**Calculated band gaps for crystals of space group R32**

Here you will find calculated values of the band gaps for 9 crystals of space group R32. The calculations were done with HSE06 in VASP. The geometries were not relaxed with the method used for the values here, but with r2SCAN. Please keep in mind that the mean atomic mass follows from the formula alone and did not come out of the calculations.

```
crystal	mean atomic mass (u)	band gap (eV)
KBe2BO3F2	17.10	8.2
CaHfAl2O6	36.85	5.5
CaZrAl2O6	28.13	5.2
CaTiAl2O6	23.79	3.5
BaSc2TiO6	37.11	3.3
SrAl2B2Se7	59.67	2.8
Mg3Zn3SeO5	35.67	2.2
Mg3Zn3Se5O	56.66	0.6
Mo3AsP2	70.79	0.0
```

Of all crystals in the table, KBe2BO3F2 has the largest band gap (8.2 eV) and Mo3AsP2 the smallest (0.0 eV). As a general tendency, the band gap is smaller where the mean atomic mass is higher.

CaHfAl2O6 and CaTiAl2O6 go against this tendency. The mean atomic mass of CaHfAl2O6 (36.85 u) is higher than that of CaTiAl2O6 (23.79 u), yet its band gap (5.5 eV) is larger than the band gap of CaTiAl2O6 (3.5 eV). Averaged over the 3 crystals that contain selenium, the band gap is 1.9 eV. For the remaining crystals the mean is 4.3 eV. The band gap increases step by step along CaTiAl2O6 3.5 eV, CaZrAl2O6 5.2 eV, CaHfAl2O6 5.5 eV, where one element is exchanged for the one below it in the same group.

These results do not tell whether every crystal listed can actually be made. Some are known only from calculations.